The table covers 10 crystals of four elements. Their band gap, effective electron mass and effective hole mass were obtained from calculations with SCAN in GPAW. All calculations start from structures previously relaxed with PBE. No calculation is involved in the mean atomic mass. It is fixed by the formula.

| crystal | mean atomic mass (u) | band gap (eV) | electron mass (mₑ) | hole mass (mₑ) |
|---|---|---|---|---|
| NaCNO (R3m) | 16.3 | 4.817 | 0.6 | 2.6 |
| Li2NbBiO6 (R-3) | 41.2 | 1.571 | 0.7 | 2.1 |
| Hf2SiGeO8 (Immm) | 48.8 | 2.057 | 0.4 | 1.7 |
| Ba2ZrTiO6 (Fm-3m) | 51.0 | 2.735 | 0.7 | 1.2 |
| Al2Ga4As3P3 (Cm) | 54.2 | 1.312 | 0.1 | 0.2 |
| Ga10SbAsP8 (Pm) | 57.1 | 0.573 | 0.1 | 0.2 |
| ZnIn4HgS8 (F-43m) | 70.1 | 1.082 | 0.1 | 1.0 |
| BeCd3Se2S2 (P3m1) | 71.0 | 1.384 | 0.2 | 0.5 |
| MgZn2CdSe4 (P-42m) | 72.9 | 1.690 | 0.1 | 0.3 |
| AgHgAsS3 (Cc) | 79.9 | 1.403 | 0.5 | 1.2 |

The mean effective hole mass is 1.9 mₑ for the 4 crystals that contain oxygen and 0.6 mₑ for all others. Crystals with a larger effective hole mass tend to have a larger effective electron mass as well. The trend does not hold for NaCNO compared with Ba2ZrTiO6. With an effective hole mass of 2.6 mₑ against 1.2 mₑ, NaCNO still has the smaller effective electron mass, 0.6 mₑ against 0.7 mₑ.